Here are 9 crystals of space group R3m that contain selenium. The columns show minimum direct gap, density, effective electron mass and formation energy. These are calculated values. The method is PBE, and the program is VASP.

```
crystal	minimum direct gap (eV)	density (g/cm³)	electron mass (mₑ)	formation energy (eV/atom)
Mg5Se2S3	2.7	2.54	0.23	-1.345
Mg3ZnTe3Se	1.7	3.98	0.15	-0.840
Mg4Te2SeS	1.6	3.27	0.21	-1.060
Mg4SnTeSe4	1.3	4.69	0.26	-0.976
HgPb4Te4Se	0.9	8.05	0.25	-0.331
Li4Y3GaSe8	0.7	3.64	0.35	-1.267
Cd5SeS4	0.7	4.76	0.10	-0.626
Cd7SeS6	0.7	4.72	0.10	-0.629
Zn4Te2SeS	0.4	5.08	0.09	-0.559
```

Among these crystals, Mg5Se2S3 has the largest minimum direct gap. Zn4Te2SeS has the smallest one. Compare the minimum direct gap with the density. Crystals with a larger minimum direct gap mostly have a lower density. This is a tendency, not a rule.

An exception is Mg4SnTeSe4 compared with Li4Y3GaSe8. Its minimum direct gap is larger: 1.3 eV versus 0.7 eV. Its density is higher: 4.69 g/cm³ versus 3.64 g/cm³. Split the table into two groups. The 4 crystals that contain magnesium have a mean minimum direct gap of 1.8 eV. The rest average 0.7 eV.